Here are calculated values for 11 films that contain silver, covering work function and mean nearest-neighbour distance, obtained with PW91 using SIESTA.

```
crystal         crystal structure                     film  work function (eV)  mean nearest-neighbour distance (Å)
Ag3Au2(111)                     –  12 Å, Au at the surface                 5.0                                 2.87
Sc3Ag4Au2(001)                  –  14 Å, Au at the surface                 4.6                                 2.87
AgAu(110)                  P4/mmm                   10.3 Å                 4.5                                 2.90
Sc3Cu2Ag4(001)                  –  14 Å, Cu at the surface                 4.4                                 2.82
Na3Ag2Bi5(110)                  –  12 Å, Ag at the surface                 4.2                                 3.18
Al2Ag3(111)                     –  12 Å, Al at the surface                 4.0                                 2.87
Al2CuAg(100)                 Imm2                    8.7 Å                 3.9                                 2.61
AlAg(10-11)                  R-3m                    7.7 Å                 3.9                                 2.72
Sc3Zn2Ag4(001)                  –  14 Å, Zn at the surface                 3.9                                 2.92
LiAg(10-10)             NiAs type                   10.2 Å                 3.1                                 2.72
ScAg(110)               CsCl type                    9.7 Å                 3.1                                 2.89
```

Comparing the work function with the mean nearest-neighbour distance row by row, no consistent pattern shows up. Taking only the 3 crystals that contain gold, the average work function is 4.7 eV, compared with 3.8 eV for those that do not.